### Debye temperature and volume per atom of crystals that contain tungsten

Listed are 11 crystals that contain tungsten and their Debye temperature and volume per atom. The calculations used PET-OMAD-S and were carried out in UPET.

```
crystal          elastic Debye temperature (K)  volume per atom (Å³)
WMo3N4 (C2/m)                           653.64                  9.83
NbWMoSi6 (Fmm2)                         611.50                 13.68
VWSi3Ge (Amm2)                          586.60                 13.37
W5Si9Ge (Imm2)                          555.57                 13.53
TiVW2N2 (Imm2)                          464.22                 11.41
Sc3Ga3WO12 (R3)                         426.86                 10.78
NbW3 (Fm-3m)                            321.55                 16.10
Ta5Pt2W (P-4m2)                         295.08                 16.63
NbWO5 (Pmc2_1)                          280.93                 16.48
TaNbW2 (P4/mmm)                         254.96                 16.53
WSnTeSe3 (C2/m)                         162.28                 27.01
```

The Debye temperature is highest for WMo3N4, at 653.64 K, and lowest for WSnTeSe3, at 162.28 K. In most pairs of crystals, the one with the higher Debye temperature has the smaller volume per atom. NbWMoSi6 and Sc3Ga3WO12 go against this. Although NbWMoSi6 has the higher Debye temperature of the two (611.50 K and 426.86 K), its volume per atom of 13.68 Å³ is larger than the 10.78 Å³ of Sc3Ga3WO12. Such calculations leave open whether every one of these crystals can be made. Some of them exist only on paper.